For 19 crystals of space group P2_1/c that contain oxygen, the density and effective hole mass were calculated with r2SCAN using VASP. The results are given in the table.

| crystal | density (g/cm³) | hole mass (mₑ) |
|---|---|---|
| Na2Zn2O3 | 4.193 | 0.77 |
| Bi2O3 | 9.308 | 1.19 |
| LuYAl2O6 | 5.702 | 1.25 |
| SiGeO4 | 5.334 | 1.28 |
| GeSnO4 | 6.618 | 1.44 |
| SnSiO4 | 5.960 | 1.44 |
| LaLuAl2O6 | 5.976 | 1.46 |
| Ba2Bi2O5 | 7.569 | 1.46 |
| BaZrAl2O6 | 4.600 | 1.51 |
| Cd2SiGeO6 | 7.163 | 1.54 |
| NbGaO4 | 6.301 | 1.57 |
| TiGeO4 | 5.154 | 1.65 |
| TiSiO4 | 4.276 | 1.70 |
| HfGeO4 | 8.064 | 1.82 |
| Pb2O3 | 9.809 | 2.23 |
| HfO2 | 10.240 | 2.51 |
| MnHO2 | 4.347 | 2.84 |
| YTaO4 | 7.043 | 3.21 |
| YNbO4 | 5.187 | 3.65 |

The data give no indication of a systematic dependence of the effective hole mass on the density. TiGeO4 and YNbO4 have nearly the same density (5.154 g/cm³ and 5.187 g/cm³) but clearly different values of effective hole mass (1.65 mₑ and 3.65 mₑ).